## Fermi velocity and density of states near the Fermi level for a set of crystals that contain nitrogen

Calculations with rev-vdW-DF2 in VASP 6.6.1 gave the Fermi velocity and density of states near the Fermi level of 6 crystals that contain nitrogen, which are listed in the table. Relaxed structures were taken from prior PBEsol calculations. The column of mean atomic mass was derived from the chemical formula alone and was not calculated.

\begin{tabular}{lrrrr}
\hline
crystal & structure & mean Fermi velocity (×10⁵ m/s) & DOS within 0.2 eV of the Fermi level (states/eV per atom) & mean atomic mass (u) \\
\hline
WN & WC type & 7.18 & 0.50 & 98.9 \\
MoN & NiAs type & 7.04 & 0.46 & 55.0 \\
TiN & rock salt & 7.16 & 0.41 & 30.9 \\
TaMoN2 & P-3m1 & 6.20 & 0.39 & 76.2 \\
ZrN & NiAs type & 4.62 & 0.37 & 52.6 \\
NbN & NiAs type & 4.69 & 0.20 & 53.5 \\
\hline
\end{tabular}

In most pairs of crystals, the one with the higher density of states near the Fermi level also had the higher Fermi velocity. An example that did not follow was MoN against TiN. The density of states near the Fermi level was 0.46 states/eV per atom for MoN and 0.41 states/eV per atom for TiN, yet the Fermi velocity of MoN (7.04 ×10⁵ m/s) was lower than that of TiN (7.16 ×10⁵ m/s). At the two ends of the range of density of states near the Fermi level stood WN with 0.50 states/eV per atom and NbN with 0.20 states/eV per atom.